### Memo on effective hole mass and minimum direct gap of crystals that contain magnesium

For 10 crystals that contain magnesium I calculated the effective hole mass and minimum direct gap with r2SCAN in GPAW. The results are in the table that follows. Before these calculations, all structures had been relaxed with PBEsol. The column with the mean atomic mass comes from the formula alone.

| crystal | structure | hole mass (mₑ) | minimum direct gap (eV) | mean atomic mass (u) |
|---|---|---|---|---|
| MgCd3Se2S2 | Cm | 0.4 | 1.548 | 73 |
| MgZnSe2 | P3m1 | 0.4 | 2.275 | 62 |
| MgCd3Te2Se2 | Pm | 0.3 | 1.000 | 97 |
| Mg3Te2Se | P-6m2 | 0.4 | 1.858 | 68 |
| MgS | P6_3mc | 0.8 | 4.177 | 28 |
| MgFePbH6 | F-43m | 3.1 | 1.153 | 33 |
| MgZn3Se4 | I-42m | 0.3 | 2.237 | 67 |
| MgZnSn2O6 | R3 | 2.1 | 2.778 | 42 |
| Mg3Zn2CdTe6 | P3m1 | 0.4 | 1.691 | 90 |
| Mg3Zn2CdSe6 | P3m1 | 0.5 | 1.882 | 66 |

I see a tendency for the mean atomic mass to run against the effective hole mass: where the effective hole mass is larger, the mean atomic mass is mostly lower. An example against the trend: Mg3Zn2CdTe6 has a larger effective hole mass than MgZn3Se4, 0.4 mₑ compared with 0.3 mₑ, and still a higher mean atomic mass, 90 u compared with 67 u.